### Calculated longitudinal speed of sound, Young's modulus and volume per atom of crystals of space group Pmma

For this part of the work we calculated the longitudinal speed of sound, Young's modulus and volume per atom of 10 crystals of space group Pmma, using PBEsol as implemented in VASP 6.6.1, and the results are collected in the table below.

| crystal | longitudinal speed of sound (km/s) | Young's modulus (GPa) | volume per atom (Å³) |
|---|---|---|---|
| CaPbO2 | 3.545 | 54 | 15.90 |
| MgCd | 3.819 | 58 | 20.46 |
| GeSn | 3.973 | 68 | 28.60 |
| ScTi | 5.764 | 99 | 19.76 |
| Nb3V | 5.263 | 101 | 16.42 |
| CoW | 5.324 | 284 | 12.70 |
| VPt | 5.466 | 340 | 13.77 |
| VWB4 | 7.834 | 477 | 8.23 |
| IrMo | 6.041 | 489 | 14.54 |
| TaVB4 | 8.232 | 550 | 8.44 |

Of all the entries, GeSn shows the largest volume per atom, namely 28.60 Å³, and VWB4 the smallest, namely 8.23 Å³. As the volume per atom becomes larger, the Young's modulus generally becomes lower, though a few crystals may depart from this pattern. The comparison between GeSn and CaPbO2 runs the other way. Although the volume per atom of GeSn is larger, at 28.60 Å³ against 15.90 Å³, its Young's modulus is higher, at 68 GPa against 54 GPa. The 4 crystals that contain vanadium have a mean volume per atom of 11.71 Å³, against 18.66 Å³ for the remaining ones.